**Point defects in crystals that contain niobium and their computed maximum gap near the Fermi level and maximum atomic spin moment**

The values of maximum gap near the Fermi level and maximum atomic spin moment below were calculated, not measured. They cover 8 point defects in crystals that contain niobium and were obtained with PBE in GPAW 26.7.0. These calculations start from structures already relaxed with PBEsol.

```
crystal      crystal structure                                      defect  max. gap near the Fermi level (eV)  max. spin moment of an atom (μB)
LiNbF6                     R-3                  Ru-doped, cell of 32 atoms                                 2.1                             2.107
LaNbO4                    C2/c           Nb interstitial, cell of 25 atoms                                 2.4                             0.346
Sc2TaNbO8                   P2                  Hf-doped, cell of 24 atoms                                 3.7                             0.309
ScNbPb2O6                 Amm2                                     16.7% N                                 1.8                             0.254
YNbO4                     C2/c                                     6.25% N                                 2.3                             0.249
TaNbAl2N4O2                 P1                  Si-doped, cell of 30 atoms                                 0.6                             0.179
NbCu3S4                  P-43m                Nb vacancy, cell of 31 atoms                                 1.1                             0.095
Li2TaNbO6                   R3  Li vacancy (site 2 of 2), cell of 39 atoms                                 3.3                             0.079
```

The maximum atomic spin moment and the maximum gap near the Fermi level show no clear relation in this table. The largest maximum atomic spin moment belongs to Ru-doped LiNbF6. The smallest belongs to the Li vacancy in Li2TaNbO6.